### Overview of maximum instantaneous d-shell moments for crystals of space group Fddd

For 9 crystals of space group Fddd, the table lists maximum instantaneous d-shell moments. These are calculated values, obtained with PBEsol+DMFT in w2dynamics. Bear in mind that the structures were relaxed with a different method, r2SCAN, before these runs. DMFT describes the paramagnet at 600 K. Unlike the other values, the mean atomic mass does not depend on the calculations, only on the formula.

```
crystal	max. instantaneous moment of a d shell (μB)	mean atomic mass (u)
Al2Ru	1.40	51.68
Ga2Ru	1.46	80.17
In2Ru	1.48	110.24
Co2B	1.50	42.89
TiSi2	1.64	34.68
TiGe2	1.64	64.38
Nb	1.74	92.91
Mo	1.75	95.95
VSi2	1.83	35.70
```

The maximum instantaneous d-shell moment is largest for VSi2, at 1.83 μB, and smallest for Al2Ru, at 1.40 μB. There is no obvious link between the mean atomic mass and the maximum instantaneous d-shell moment here. The maximum instantaneous d-shell moment increases consistently along Al2Ru 1.40 μB, Ga2Ru 1.46 μB, In2Ru 1.48 μB, in which one element is exchanged for the one below it in the same group. Split the table into the 3 crystals that contain ruthenium and the rest, and the mean maximum instantaneous d-shell moment is 1.45 μB in the first group and 1.68 μB in the second.